For 7 single layers, the band gap and effective electron mass were calculated with GLLB-SC using GPAW, and the results are collected in the table below. The geometries come from an earlier relaxation with HSE06.

```
crystal,band gap (eV),electron mass (mₑ)
InI3,3.32,1.4
InCl3,6.71,1.0
InBr3,5.20,0.8
PbClF,5.97,0.6
PbBrF,5.38,0.5
MgCl2,10.50,0.4
PbIF,4.26,0.3
```

No clear trend links the effective electron mass to the band gap in these results. At the top of the range for band gap is MgCl2, with 10.50 eV. At the bottom is InI3, with 3.32 eV.